## Computed substitution energy, distance to the site's neighbours and change in volume per atom in palladium-doped crystals

Below are 13 palladium-doped crystals. Their substitution energy, distance to the site's neighbours and change in volume per atom come from PET-OMat-S calculations run in UPET 0.3.1.

```
crystal      crystal structure                      defect  substitution energy (eV)  mean distance to neighbours (Å)  change in volume (%)
Ru                         fcc  Pd-doped, cell of 27 atoms                     0.222                           2.7357                  0.35
Al4Co2NiIr              P4/mmm  Pd-doped, cell of 32 atoms                    −0.253                           2.7159                  1.35
SrPt2              cubic Laves  Pd-doped, cell of 24 atoms                     0.337                           2.7985                  0.10
SrCu2Sb2                  Cmme  Pd-doped, cell of 30 atoms                    −1.015                           2.7164                  0.42
Cu3Au               Cu3Au type  Pd-doped, cell of 32 atoms                    −0.280                           2.6397                 −0.58
Al2Cu                   I4/mcm  Pd-doped, cell of 24 atoms                    −1.103                           2.6016                  1.51
Li2GaRh                  F-43m  Pd-doped, cell of 32 atoms                    −0.309                           2.6307                  0.68
AlRu                 CsCl type  Pd-doped, cell of 32 atoms                    −1.043                           2.6478                  0.21
MnNiSb            half-Heusler  Pd-doped, cell of 24 atoms                    −0.081                           2.6540                  2.15
SiO2                  P4_2/mnm  Pd-doped, cell of 24 atoms                     7.451                           1.9516                  4.29
YGa5Co                  P4/mmm  Pd-doped, cell of 28 atoms                    −0.395                           2.5871                  2.18
InCu4Au3Sn4               P4mm  Pd-doped, cell of 24 atoms                    −0.247                           2.8656                 −0.96
MgAu                 CsCl type  Pd-doped, cell of 32 atoms                    −0.253                           2.8314                 −0.74
```

The largest distance to the site's neighbours in the set belongs to Pd-doped InCu4Au3Sn4 at 2.8656 Å, the smallest to Pd-doped SiO2 at 1.9516 Å. Crystals with a larger change in volume per atom mostly have a smaller distance to the site's neighbours, though not in every case. Compare Pd-doped SrCu2Sb2 and Pd-doped Cu3Au: the change in volume per atom is 0.42 % for Pd-doped SrCu2Sb2 and −0.58 % for Pd-doped Cu3Au, while the distance to the site's neighbours is 2.7164 Å and 2.6397 Å. So here the larger change in volume per atom goes with the larger distance to the site's neighbours. Defect energies are given for neutral defects, with atoms exchanged with the pure elements.